Crystals with the hcp structure, calculated density of states near the Fermi level, Fermi velocity, lattice parameter c and mean nearest-neighbour distance

The table lists the density of states near the Fermi level, Fermi velocity, lattice parameter c and mean nearest-neighbour distance of 13 crystals with the hcp structure, calculated with LDA in SIESTA.

```
crystal  DOS within 0.2 eV of the Fermi level (states/eV per atom)  mean Fermi velocity (×10⁵ m/s)  c (Å)  mean nearest-neighbour distance (Å)
Pd                                                             2.3                            2.52   4.50                                2.702
V                                                              1.6                            3.47   4.62                                2.549
Zr                                                             1.0                            3.50   5.09                                3.130
Fe                                                             1.1                            3.94   3.81                                2.359
Mo                                                             1.3                            5.27   4.79                                2.725
Re                                                             0.8                            5.76   4.43                                2.719
Os                                                             0.6                            8.08   4.29                                2.659
Cu                                                             0.3                           10.13   4.06                                2.482
Pb                                                             0.5                           10.62   5.80                                3.420
Tl                                                             0.4                           12.02   5.36                                3.343
Cd                                                             0.2                           12.96   5.16                                2.954
Ag                                                             0.3                           13.68   4.66                                2.814
Al                                                             0.4                           15.00   4.63                                2.811
```

The largest mean nearest-neighbour distance in the table belongs to Pb, at 3.420 Å. The smallest mean nearest-neighbour distance belongs to Fe, at 2.359 Å. The lattice parameter c and the mean nearest-neighbour distance generally rise together across the table. V and Re run against this tendency: V has the larger lattice parameter c (4.62 Å against 4.43 Å), yet its mean nearest-neighbour distance is smaller (2.549 Å against 2.719 Å).